# Data set on films with (100) faces that contain silicon, with density of states near the Fermi level, work function, surface energy and mean nearest-neighbour distance

Listed are 15 films with (100) faces that contain silicon with their density of states near the Fermi level, work function, surface energy and mean nearest-neighbour distance, as calculated in VASP 6.6.1 with LDA.

```json
[
  {"crystal": "SrSi(100)", "crystal structure": "Cmcm", "film": "7.1 Å", "DOS within 0.2 eV of the Fermi level (states/eV per atom)": 0.762, "work function (eV)": 3.48, "surface energy (J/m²)": 1.1, "mean nearest-neighbour distance (Å)": 2.7943},
  {"crystal": "NaAlSi(100)", "crystal structure": "P4/nmm", "film": "10.2 Å", "DOS within 0.2 eV of the Fermi level (states/eV per atom)": 0.169, "work function (eV)": 3.78, "surface energy (J/m²)": 0.8, "mean nearest-neighbour distance (Å)": 2.6741},
  {"crystal": "Hf2Si(100)", "crystal structure": "I4/mcm", "film": "9.7 Å", "DOS within 0.2 eV of the Fermi level (states/eV per atom)": 0.703, "work function (eV)": 3.31, "surface energy (J/m²)": 2.9, "mean nearest-neighbour distance (Å)": 2.6620},
  {"crystal": "MgAl2InSi2(100)", "crystal structure": "Pmn2_1", "film": "7.9 Å", "DOS within 0.2 eV of the Fermi level (states/eV per atom)": 0.428, "work function (eV)": 4.33, "surface energy (J/m²)": 0.9, "mean nearest-neighbour distance (Å)": 2.6138},
  {"crystal": "TiSi(100)", "crystal structure": "Cmmm", "film": "9.0 Å", "DOS within 0.2 eV of the Fermi level (states/eV per atom)": 0.776, "work function (eV)": 4.13, "surface energy (J/m²)": 1.9, "mean nearest-neighbour distance (Å)": 2.5988},
  {"crystal": "WMoSi4(100)", "crystal structure": "C2/m", "film": "11.7 Å", "DOS within 0.2 eV of the Fermi level (states/eV per atom)": 0.408, "work function (eV)": 4.62, "surface energy (J/m²)": 2.8, "mean nearest-neighbour distance (Å)": 2.5368},
  {"crystal": "ZrPtSi2(100)", "crystal structure": "Pmn2_1", "film": "8.1 Å", "DOS within 0.2 eV of the Fermi level (states/eV per atom)": 0.364, "work function (eV)": 4.35, "surface energy (J/m²)": 1.5, "mean nearest-neighbour distance (Å)": 2.5176},
  {"crystal": "ZrVSi2(100)", "crystal structure": "Pmn2_1", "film": "3.7 Å", "DOS within 0.2 eV of the Fermi level (states/eV per atom)": 0.876, "work function (eV)": 4.29, "surface energy (J/m²)": 2.2, "mean nearest-neighbour distance (Å)": 2.4618},
  {"crystal": "TiTaSi4(100)", "crystal structure": "Pmma", "film": "3.6 Å", "DOS within 0.2 eV of the Fermi level (states/eV per atom)": 0.726, "work function (eV)": 4.63, "surface energy (J/m²)": 1.9, "mean nearest-neighbour distance (Å)": 2.4417},
  {"crystal": "TiSi2(100)", "crystal structure": "Fddd", "film": "3.6 Å", "DOS within 0.2 eV of the Fermi level (states/eV per atom)": 0.683, "work function (eV)": 4.15, "surface energy (J/m²)": 2.3, "mean nearest-neighbour distance (Å)": 2.4301},
  {"crystal": "PdPtSi2(100)", "crystal structure": "Pmn2_1", "film": "3.5 Å", "DOS within 0.2 eV of the Fermi level (states/eV per atom)": 0.650, "work function (eV)": 5.03, "surface energy (J/m²)": 1.5, "mean nearest-neighbour distance (Å)": 2.3958},
  {"crystal": "NiIr2Si6(100)", "crystal structure": "Immm", "film": "7.8 Å", "DOS within 0.2 eV of the Fermi level (states/eV per atom)": 0.380, "work function (eV)": 5.13, "surface energy (J/m²)": 1.7, "mean nearest-neighbour distance (Å)": 2.3407},
  {"crystal": "NiPtSi2(100)", "crystal structure": "Pmn2_1", "film": "5.2 Å", "DOS within 0.2 eV of the Fermi level (states/eV per atom)": 0.428, "work function (eV)": 4.94, "surface energy (J/m²)": 1.9, "mean nearest-neighbour distance (Å)": 2.2755},
  {"crystal": "Co3Ni2Si10(100)", "crystal structure": "C2/m", "film": "10.8 Å", "DOS within 0.2 eV of the Fermi level (states/eV per atom)": 0.368, "work function (eV)": 5.15, "surface energy (J/m²)": 2.2, "mean nearest-neighbour distance (Å)": 2.2581},
  {"crystal": "NiSi(100)", "crystal structure": "Pnma", "film": "7.6 Å", "DOS within 0.2 eV of the Fermi level (states/eV per atom)": 0.556, "work function (eV)": 5.02, "surface energy (J/m²)": 2.6, "mean nearest-neighbour distance (Å)": 2.2465}
]
```

In most pairs of crystals, the one with the larger mean nearest-neighbour distance had the smaller work function. The comparison of WMoSi4(100) with TiSi2(100) ran the other way. With 2.5368 Å against 2.4301 Å, WMoSi4(100) had the larger mean nearest-neighbour distance, yet its work function of 4.62 eV was larger than the 4.15 eV of TiSi2(100). At the top of the range in mean nearest-neighbour distance stood SrSi(100) with 2.7943 Å, and at the bottom NiSi(100) with 2.2465 Å.